Using MACE-MPA-0+D3(BJ) in MACE, we calculated the volume per atom and formation energy of 9 crystals of space group Amm2, and the results are collected in the table below. The figure for mean atomic mass is no product of the calculations: the formula fixes it.

| crystal | volume per atom (Å³) | mean atomic mass (u) | formation energy (eV/atom) |
|---|---|---|---|
| Zr3GeO8 | 11.2 | 39.5 | −3.04 |
| SrCaLi4Nb4O14 | 11.9 | 31.3 | −2.81 |
| Sr2ZrTiO6 | 13.3 | 41.0 | −3.39 |
| Ca2ZrTiO6 | 13.6 | 31.5 | −3.33 |
| Ba2ZrTiO6 | 14.0 | 51.0 | −3.38 |
| MgPbO2 | 14.4 | 65.9 | −1.76 |
| SrCaZr2O6 | 14.6 | 40.6 | −3.39 |
| Ba2TiPbO6 | 14.8 | 62.6 | −2.60 |
| NaGa2AgBr8 | 33.9 | 75.8 | −1.12 |

A larger volume per atom tends to go with a higher mean atomic mass in this table. One pair that breaks the pattern is SrCaZr2O6 and Ba2ZrTiO6. Although SrCaZr2O6 has a larger volume per atom (14.6 Å³, compared with 14.0 Å³ for Ba2ZrTiO6), its mean atomic mass is lower (40.6 u, compared with 51.0 u). Swapping one element for those below it in its group does not change the volume per atom in one direction: Ca2ZrTiO6 13.6 Å³, Sr2ZrTiO6 13.3 Å³, Ba2ZrTiO6 14.0 Å³.